**Volume per atom and band gap for a set of crystals of space group Pmn2_1**

For 10 crystals of space group Pmn2_1, the volume per atom and band gap below were computed with rev-vdW-DF2 using VASP. Mean atomic mass comes from the formula, not from the calculations.

\begin{tabular}{lrrr}
\hline
crystal & mean atomic mass (u) & volume per atom (Å³) & band gap (eV) \\
\hline
ZnPbTe2 & 131.94 & 33.58 & 0.6 \\
ReWTe2S2 & 114.89 & 21.63 & 0.0 \\
NbReTe2S2 & 99.74 & 22.15 & 0.0 \\
ZrWSe4 & 98.49 & 22.47 & 0.0 \\
Sn2SeS & 87.11 & 25.93 & 0.6 \\
Mo2TeS3 & 69.28 & 19.92 & 0.3 \\
SiSnSe2F2 & 57.12 & 22.56 & 1.2 \\
SiAs2C & 47.48 & 17.38 & 0.0 \\
NbNCl & 47.45 & 18.81 & 0.0 \\
GeO & 44.31 & 16.05 & 1.2 \\
\hline
\end{tabular}

In most pairs of crystals, the one with the larger volume per atom also has the higher mean atomic mass. Compare Sn2SeS and ReWTe2S2: the volume per atom is 25.93 Å³ against 21.63 Å³, so larger for Sn2SeS, but the mean atomic mass of Sn2SeS, 87.11 u, is lower than the 114.89 u of ReWTe2S2. SiSnSe2F2 and NbReTe2S2 form one more exception, as SiSnSe2F2 has the larger volume per atom of the two (22.56 Å³ and 22.15 Å³) but a lower mean atomic mass (57.12 u and 99.74 u). ZnPbTe2 has the largest volume per atom in the table, 33.58 Å³, and GeO the smallest, 16.05 Å³.